We ran SevenNet-0 calculations in SevenNet for 12 crystals that contain hafnium and report their transverse speed of sound, mean nearest-neighbour distance and shear modulus in the following table.

| crystal | structure | transverse speed of sound (km/s) | mean nearest-neighbour distance (Å) | shear modulus (GPa) |
|---|---|---|---|---|
| Hf2TiC2O | I4/mmm | 3.4 | 2.20 | 123.3 |
| HfN | WC type | 2.8 | 2.30 | 106.3 |
| BaSrHfTiO6 | F-43m | 3.8 | 2.18 | 94.5 |
| ZrHf2NbN4 | P2/m | 2.9 | 2.25 | 87.4 |
| Hf5AlSiC3 | R3m | 2.6 | 2.40 | 71.0 |
| ThHf2O6 | P-31m | 2.7 | 2.12 | 63.2 |
| Zr3HfSi4 | Pm | 3.0 | 2.60 | 58.8 |
| Zr2Hf2O | P4/mmm | 2.4 | 2.44 | 56.5 |
| HfNiSi2 | Pmn2_1 | 2.2 | 2.48 | 43.2 |
| HfTiW2Si4 | Pm | 2.0 | 2.55 | 38.8 |
| HfZn3Al2Ga | C2/m | 2.1 | 2.81 | 29.8 |
| Zr3HfNb2Zn6 | Cmm2 | 1.2 | 2.76 | 11.9 |

Of all entries, BaSrHfTiO6 has the highest transverse speed of sound (3.8 km/s), while Zr3HfNb2Zn6 has the lowest (1.2 km/s). In most cases, the crystal with the higher transverse speed of sound also has the higher shear modulus. An example that does not fit is Zr3HfSi4, whose transverse speed of sound (3.0 km/s) is higher than that of HfN (2.8 km/s), although its shear modulus (58.8 GPa) is lower than that of HfN (106.3 GPa).